Formation energy, mean nearest-neighbour distance and density across a set of crystals of space group P-6m2 that contain cadmium

Using Quantum ESPRESSO with PBE, I calculated the formation energy, mean nearest-neighbour distance and density of 12 crystals of space group P-6m2 that contain cadmium, as listed below. The mean atomic mass was derived from the formula rather than from the runs.

| crystal | formation energy (eV/atom) | mean nearest-neighbour distance (Å) | mean atomic mass (u) | density (g/cm³) |
|---|---|---|---|---|
| Sr2Cd5Ni5 | -0.06 | 2.6886 | 85.9 | 7.1 |
| Zr4AlCdC2 | -0.65 | 2.5057 | 66.0 | 6.1 |
| Ti4AlCdC2 | -0.67 | 2.3289 | 44.4 | 5.1 |
| Cs2Cd2Br3Cl3 | -1.45 | 2.9582 | 83.7 | 3.9 |
| Cd2Ni6HgPb3 | 0.05 | 2.6693 | 116.6 | 10.6 |
| ZnCdO2 | -1.06 | 2.1501 | 52.4 | 6.2 |
| CdNi2Pb | 0.03 | 2.6641 | 109.2 | 9.9 |
| CdNi6Hg2Pb3 | 0.06 | 2.6708 | 123.9 | 11.2 |
| Hf4AlCdC2 | -0.66 | 2.4747 | 109.7 | 10.6 |
| Sr2Cd5Cu5 | -0.09 | 2.7478 | 87.9 | 6.9 |
| CdSiN2 | 0.74 | 2.1443 | 42.1 | 5.3 |
| AlCd3 | 0.09 | 3.0021 | 91.1 | 7.1 |

There was a general tendency for a higher mean atomic mass to go with a higher density. One exception was Cs2Cd2Br3Cl3: its mean atomic mass was higher than that of ZnCdO2 (83.7 u against 52.4 u), yet its density was lower (3.9 g/cm³ against 6.2 g/cm³). Even with heavier atoms, Cs2Cd2Br3Cl3 ended up less dense than ZnCdO2, because its volume per atom of 35.3 Å³ was larger than the 14.1 Å³ of ZnCdO2. Density follows directly from mean atomic mass divided by volume per atom. Down one group, the density increased at each step, as the series Ti4AlCdC2 5.1 g/cm³, Zr4AlCdC2 6.1 g/cm³, Hf4AlCdC2 10.6 g/cm³ showed. Of all the crystals in the table, CdNi6Hg2Pb3 came out with the highest density, 11.2 g/cm³, while Cs2Cd2Br3Cl3 came out with the lowest density, 3.9 g/cm³. Averaged over the 3 crystals that contain lead, the density was 10.6 g/cm³. For the others the mean was 6.5 g/cm³.